The table below holds calculated values of minimum direct gap and volume per atom for 7 crystals of space group P4/mmm. All of them come from r2SCAN+rVV10 runs in VASP 6.6.1.

```json
[
  {"crystal": "SrMgTe2", "minimum direct gap (eV)": 1.0, "volume per atom (Å³)": 32.4},
  {"crystal": "SrMgSe2", "minimum direct gap (eV)": 1.5, "volume per atom (Å³)": 26.1},
  {"crystal": "SrMgS2", "minimum direct gap (eV)": 2.3, "volume per atom (Å³)": 23.1},
  {"crystal": "Sr2SO", "minimum direct gap (eV)": 2.6, "volume per atom (Å³)": 22.8},
  {"crystal": "SrMgO2", "minimum direct gap (eV)": 2.6, "volume per atom (Å³)": 13.9},
  {"crystal": "NaLaSn2O6", "minimum direct gap (eV)": 3.1, "volume per atom (Å³)": 13.1},
  {"crystal": "K2TaNbO6", "minimum direct gap (eV)": 2.3, "volume per atom (Å³)": 12.8}
]
```

- The minimum direct gap peaks at 3.1 eV for NaLaSn2O6 and bottoms out at 1.0 eV for SrMgTe2.
- Crystals with a larger volume per atom mostly have a smaller minimum direct gap.
- Sr2SO breaks the pattern relative to K2TaNbO6. Its volume per atom is larger (22.8 Å³ against 12.8 Å³), and still its minimum direct gap is larger (2.6 eV against 2.3 eV).